# Crystals of space group P3m1 compared by volumes per atom

Values: volumes per atom of 16 crystals of space group P3m1, obtained from PBEsol calculations run in CP2K. The column of mean atomic mass is taken from the formula alone.

```
crystal	mean atomic mass (u)	volume per atom (Å³)
Hg3Te2S	148.2	32.19
ZrTi3Re8	143.7	16.18
HgCdSe2	117.7	29.23
ZnHgSe2	106.0	26.01
AlGa2Sb3	88.6	29.52
YCoTeSe	88.6	20.53
SiSn2	88.5	30.76
AuSbO2	87.7	16.67
Hf3SnO8	65.2	29.34
TaWSi2C4	58.6	11.82
AlGaIn2N4	47.8	13.40
TiAl2CoNi2	46.4	12.07
WMoTeO9	45.9	13.96
Al3NiCu	40.6	14.08
GaB2P3	30.7	14.21
TiC	29.9	11.08
```

Crystals with a larger volume per atom mostly have a higher mean atomic mass as well. The trend fails for SiSn2 against ZrTi3Re8. With the larger volume per atom (30.76 Å³ against 16.18 Å³), SiSn2 has the lower mean atomic mass (88.5 u against 143.7 u).